The table gives mean nearest-neighbour distance, maximum zone-centre phonon frequency without LO shift and minimum optical phonon frequency for 12 crystals of two elements, calculated with non-SCC DFTB in DFTB+ 25.1. Mean atomic masses come from the formulas, not from the calculations.

| crystal | mean nearest-neighbour distance (Å) | max. phonon at Γ, no LO shift (cm⁻¹) | min. optical phonon at Γ (cm⁻¹) | mean atomic mass (u) |
|---|---|---|---|---|
| SiC (wurtzite) | 1.898 | 784.55 | 274 | 20.05 |
| SiC (P6_3mc) | 1.897 | 800.27 | 203 | 20.05 |
| SiC (Amm2) | 1.793 | 906.53 | 253 | 20.05 |
| SiO2 (Pa-3) | 1.791 | 893.44 | 371 | 20.03 |
| SiO2 (rutile) | 1.754 | 1064.39 | 210 | 20.03 |
| Si3N4 (P6_3/m) | 1.734 | 1149.55 | 133 | 20.04 |
| SiC2 (P3m1) | 1.730 | 1137.98 | 252 | 17.37 |
| SiC2 (P-3m1) | 1.637 | 1164.21 | 226 | 17.37 |
| SiO2 (P3_221) | 1.593 | 1177.81 | 111 | 20.03 |
| SiO2 (C2/c) | 1.590 | 1253.74 | 76 | 20.03 |
| SiO2 (Fd-3m) | 1.581 | 1276.67 | -103 | 20.03 |
| SiO2 (P6_3/mmc) | 1.581 | 1277.03 | -105 | 20.03 |

Broadly, mean nearest-neighbour distance falls as maximum zone-centre phonon frequency without LO shift rises. An exception is SiC (Amm2). Its maximum zone-centre phonon frequency without LO shift, 906.53 cm⁻¹, is higher than that of SiO2 (Pa-3), 893.44 cm⁻¹, but its mean nearest-neighbour distance, 1.793 Å, is larger than the 1.791 Å of SiO2 (Pa-3).

Where the phonon table shows a negative frequency, the frequency is imaginary and the structure is not stable in this form.